## Volume per atom, effective electron mass and minimum direct gap in crystals that contain potassium, calculated values

The table lists the volume per atom, effective electron mass and minimum direct gap of 7 crystals that contain potassium, calculated with SCAN in VASP 6.6.1.

\begin{tabular}{lrrr}
\hline
crystal & volume per atom (Å³) & electron mass (mₑ) & minimum direct gap (eV) \\
\hline
KLaTi2O6 (Amm2) & 11.91 & 0.7 & 2.579 \\
KYSn2O6 (Fm-3m) & 13.00 & 0.2 & 2.421 \\
KCdHCO3 (P-6m2) & 13.24 & 0.4 & 1.889 \\
KGaSiO4 (P6\_3) & 14.71 & 0.5 & 4.690 \\
KCdCClO3 (P-6m2) & 16.24 & 0.4 & 2.093 \\
K2Be2SbAs (P-6m2) & 25.14 & 0.5 & 0.976 \\
K4ZnP2 (R-3m) & 33.77 & 0.3 & 1.394 \\
\hline
\end{tabular}

In most cases, a crystal with a larger minimum direct gap has a smaller volume per atom. Compared with KYSn2O6, KGaSiO4 has the larger minimum direct gap (4.690 eV against 2.421 eV) and still the larger volume per atom (14.71 Å³ against 13.00 Å³). The volume per atom ranges from 11.91 Å³ for KLaTi2O6 to 33.77 Å³ for K4ZnP2.